Calculations with revPBE in GPAW give the volume per atom, band gap and density of the 9 crystals that contain barium listed below. The column of mean atomic masses is derived from the formulas rather than computed.

```
crystal              structure  mean atomic mass (u)  volume per atom (Å³)  band gap (eV)  density (g/cm³)
BaTiO3        cubic perovskite                 46.64                13.335          1.731              5.8
BaTiO3                    P4mm                 46.64                13.904          1.815              5.6
BaSnO3        cubic perovskite                 60.81                14.848          0.325              6.8
Ba2TiPbO6                Fm-3m                 62.57                14.871          1.227              7.0
Ba2NaLiPd2H6             P-3m1                 43.62                16.223          1.328              4.5
BaF2                  fluorite                 58.44                21.347          6.749              4.5
BaAlSiH                   P3m1                 48.35                21.767          0.736              3.7
BaSi2                CdI2 type                 64.50                26.315          0.000              4.1
BaCd2As2                 P-3m1                102.40                29.105          0.161              5.8
```

- Crystals with a higher mean atomic mass mostly have a smaller band gap.
- BaF2 and Ba2NaLiPd2H6 go against the tendency. With 58.44 u against 43.62 u, the mean atomic mass of BaF2 is higher, while its band gap, 6.749 eV, is larger than that of Ba2NaLiPd2H6, 1.328 eV.
- BaF2 has the largest band gap in the table, 6.749 eV, and BaSi2 has the smallest, at 0.000 eV.